# Data on sheets that contain selenium: effective hole mass, effective electron mass and minimum direct gap

The effective hole mass, effective electron mass and minimum direct gap of the 6 sheets that contain selenium in the following table are calculated values, obtained with r2SCAN+rVV10 as implemented in VASP. The geometries were taken from an earlier relaxation with r2SCAN+D3(BJ).

```
crystal      hole mass (mₑ)  electron mass (mₑ)  minimum direct gap (eV)
BiSb5Te7Se2             1.1                0.12                      0.6
Hf2Se3S                 0.2                0.38                      1.0
In2TeSe                 2.3                0.17                      1.4
Mo4Se7S                 1.3                0.55                      1.4
In4Se3S                 3.4                0.19                      1.6
Ga4SeS3                 3.8                0.24                      2.4
```

There is a general tendency for the minimum direct gap to be larger in crystals whose effective hole mass is larger. This is not without exceptions. BiSb5Te7Se2, whose effective hole mass of 1.1 mₑ is larger than that of Hf2Se3S (0.2 mₑ), has a minimum direct gap of 0.6 eV, which is smaller than the 1.0 eV of Hf2Se3S. At one end of the range stands Ga4SeS3, whose minimum direct gap of 2.4 eV is the largest in the table, and at the other end BiSb5Te7Se2, with 0.6 eV.